The table lists 11 crystals of space group Fmmm. For each one it gives the density, volume per atom and formation energy. All values were calculated with WC in SIESTA.

```
crystal     density (g/cm³)  volume per atom (Å³)  formation energy (eV/atom)
TaMo4                11.809                 15.88                      -0.061
TiReB                11.692                 11.59                      -0.674
W3Mo2Si10             8.420                 13.47                      -0.473
Rb2Ni3S4              4.074                 21.52                      -0.816
NbReB                12.976                 12.37                      -0.442
Y3InAs2Br6            4.641                 30.14                      -1.335
YIn3As2Br6            4.873                 30.18                      -0.761
Rb2Co3S4              4.146                 21.18                      -0.780
NbMo4                 9.970                 15.88                      -0.050
Rb2Cu3S4              3.898                 23.18                      -0.541
Rb2Pt3S4              6.618                 24.66                      -0.803
```

NbReB has the highest density in the table, with 12.976 g/cm³. Rb2Cu3S4 has the lowest density, with 3.898 g/cm³. Compare the volume per atom and density columns. Mostly, where the volume per atom is larger, the density is lower.

The trend is not strict. For YIn3As2Br6 the volume per atom is 30.18 Å³, for Rb2Ni3S4 it is 21.52 Å³. So YIn3As2Br6 has the larger volume per atom. But the density of YIn3As2Br6 (4.873 g/cm³) is higher than that of Rb2Ni3S4 (4.074 g/cm³). Density is the mean atomic mass over the volume per atom. For YIn3As2Br6 the mean mass is 88.6 u. For Rb2Ni3S4 it is 52.8 u. The heavier atoms make YIn3As2Br6 denser, although its volume per atom is larger. Take the 4 crystals that contain sulfur. On average, their density is 4.684 g/cm³. The other crystals average 9.197 g/cm³.